**Calculated maximum atomic spin moments for crystals that contain cobalt**

This page collects calculated maximum atomic spin moments for 9 crystals that contain cobalt. The calculations used optB88-vdW in VASP 6.6.1. All calculations start from structures relaxed with PBEsol. The mean atomic mass follows directly from each formula.

| crystal | max. spin moment of an atom (μB) | mean atomic mass (u) |
|---|---|---|
| Co5C8 (F-43m) | 0.0 | 30.06 |
| NbCoAg (Imma) | 0.7 | 86.57 |
| Co3Ge2 (P-6m2) | 0.8 | 64.41 |
| YCo4B (P6/mmm) | 1.5 | 55.91 |
| CoRu2Sn (P4/mmm) | 1.7 | 94.95 |
| CoNiPd (P3m1) | 1.8 | 74.68 |
| FeCo (P2_1/m) | 2.5 | 57.39 |
| Co5O8 (F-43m) | 2.6 | 32.51 |
| Fe2CoPd (P4/mmm) | 2.9 | 69.26 |

The maximum atomic spin moment ranges from 0.0 μB for Co5C8 to 2.9 μB for Fe2CoPd. The table shows no clear link between mean atomic mass and maximum atomic spin moment.